**Computed density of states near the Fermi level and maximum atomic spin moment of films that contain lithium**

The table lists 6 films that contain lithium together with their density of states near the Fermi level and maximum atomic spin moment. All values were calculated with PBEsol in GPAW.

```
crystal	crystal structure	film	DOS within 0.2 eV of the Fermi level (states/eV per atom)	max. spin moment of an atom (μB)
LiNi2Ag(110)	–	8 Å, Li at the surface	1.3	0.4
LiFe6Ge4(0001)	R-3m	19.1 Å	0.8	1.9
LiMnAs(100)	P4/nmm	9.6 Å	0.5	2.8
LiFeO2(11-20)	R-3m	8.4 Å	0.5	3.4
LiTiFePt(110)	F-43m	8.3 Å	0.9	2.5
LiFeAs(100)	P4/nmm	7.5 Å	0.6	1.9
```

On the whole, a larger maximum atomic spin moment goes with a lower density of states near the Fermi level in this table. A few crystals may not follow this. LiTiFePt(110) and LiFeAs(100) go against this tendency. LiTiFePt(110) has the larger maximum atomic spin moment of the two (2.5 μB and 1.9 μB), but its density of states near the Fermi level of 0.9 states/eV per atom is higher than that of LiFeAs(100), which is 0.6 states/eV per atom. LiFeO2(11-20) has the largest maximum atomic spin moment in the table, 3.4 μB. At the other end, LiNi2Ag(110) has the smallest maximum atomic spin moment, 0.4 μB.